# A table of minimum optical phonon frequency, maximum zone-centre phonon frequency without LO shift and density for crystals of space group I-4m2

For 14 crystals of space group I-4m2 we calculated the minimum optical phonon frequency, maximum zone-centre phonon frequency without LO shift and density with PET-OMat-S, using UPET 0.3.1, and the results are collected in the table below.

```
crystal,min. optical phonon at Γ (cm⁻¹),"max. phonon at Γ, no LO shift (cm⁻¹)",density (g/cm³)
Mg2HgSe2S,35,302.3,4.538
Si2GeC3,233,820.8,4.139
Sc5Al2InN8,109,620.5,3.819
Hg5SeS4,23,246.7,7.248
LaMnCrGe2,118,267.1,6.869
GeSn2,40,210.2,5.321
La2Ga5In5Co,24,239.8,6.733
InB2AsP2,100,652.1,4.569
NbAl2Co,134,373.3,5.835
In2GeS4,-134,301.2,4.581
Sc2GeTe2S2,-167,260.0,4.598
TiSi4C5,145,865.3,3.310
TaCoNiSi2,129,541.0,9.190
Si4SnC5,138,858.2,4.198
```

Across the table, the density ranges from 3.310 g/cm³ for TiSi4C5 to 9.190 g/cm³ for TaCoNiSi2. On the whole, crystals with a higher maximum zone-centre phonon frequency without LO shift tend to have a lower density, although the trend is not without exceptions.

A counterexample is TaCoNiSi2, whose maximum zone-centre phonon frequency without LO shift (541.0 cm⁻¹) is higher than that of GeSn2 (210.2 cm⁻¹) but whose density (9.190 g/cm³) is higher than the value for GeSn2 (5.321 g/cm³). Taken as a group, the 3 crystals that contain cobalt average 7.253 g/cm³ in density, against 4.835 g/cm³ for all other entries. Where the phonon table shows a negative frequency, this denotes an imaginary frequency, so the structure cannot be considered stable in this form.